Volume per atom and formation energy of crystals of space group Cm

Listed here are 13 crystals of space group Cm together with their volume per atom and formation energy. The values come from r2SCAN+D3(BJ) calculations run in the unnamed code.

| crystal | volume per atom (Å³) | formation energy (eV/atom) |
|---|---|---|
| BaSrTi2O6 | 12.31 | -3.48 |
| Ba2Sr2CaO5 | 17.94 | -2.94 |
| Zr2Hf3SeS9 | 22.84 | -1.85 |
| ZrHf3Te3Se3S2 | 26.92 | -1.42 |
| TaNbW2S8 | 18.70 | -1.13 |
| WMo3Se4S4 | 19.28 | -0.89 |
| Nb3ReSe8 | 21.48 | -0.88 |
| Ga4Se3S | 23.78 | -0.72 |
| Ga3In3Te4Se2 | 31.91 | -0.48 |
| Al2Ga4Tl6Se9S3 | 26.99 | -0.46 |
| GeSn2Se5S | 24.70 | -0.36 |
| Ga2SbBr | 29.12 | -0.28 |
| As3PTe6 | 27.90 | 0.06 |

- In most cases, a crystal whose volume per atom is larger also has a higher formation energy.
- The trend does not hold for ZrHf3Te3Se3S2 and Nb3ReSe8. Although ZrHf3Te3Se3S2 has a larger volume per atom (26.92 Å³ versus 21.48 Å³), its formation energy is lower, at -1.42 eV/atom compared with -0.88 eV/atom.
- Zr2Hf3SeS9 and TaNbW2S8 also run against the tendency: Zr2Hf3SeS9 has the larger volume per atom (22.84 Å³ against 18.70 Å³), yet its formation energy is lower (-1.85 eV/atom against -1.13 eV/atom).
- Taking only the 3 crystals that contain tellurium, the volume per atom averages 28.91 Å³. The remaining crystals average 21.71 Å³.
- The largest volume per atom in the table belongs to Ga3In3Te4Se2, at 31.91 Å³, and the smallest to BaSrTi2O6, at 12.31 Å³.

Not all of these crystals have necessarily been made. Calculations like these cannot tell, and some exist only on paper.